### Calculated net spin moment per atom, volume per atom and formation energy for crystals that contain fluorine

The values below were calculated, not measured. They cover net spin moment per atom, volume per atom and formation energy for 6 crystals that contain fluorine and were obtained with PBE+U in VASP.

| crystal | net moment per atom (μB) | volume per atom (Å³) | formation energy (eV/atom) |
|---|---|---|---|
| SrMgCoF6 (P-31c) | 0.33 | 14.5 | -3.49 |
| Mn4OF6 (Ccce) | 0.00 | 12.6 | -2.77 |
| VNiCuF6 (P4_2nm) | 0.44 | 12.3 | -2.44 |
| Fe2AgSnF9 (C2/c) | 0.00 | 14.3 | -2.42 |
| KNiF4 (C2/m) | 0.08 | 13.9 | -2.35 |
| VCdAg2F8 (I-4) | 0.08 | 13.9 | -2.21 |

No clear relation between net spin moment per atom and formation energy was found in this table.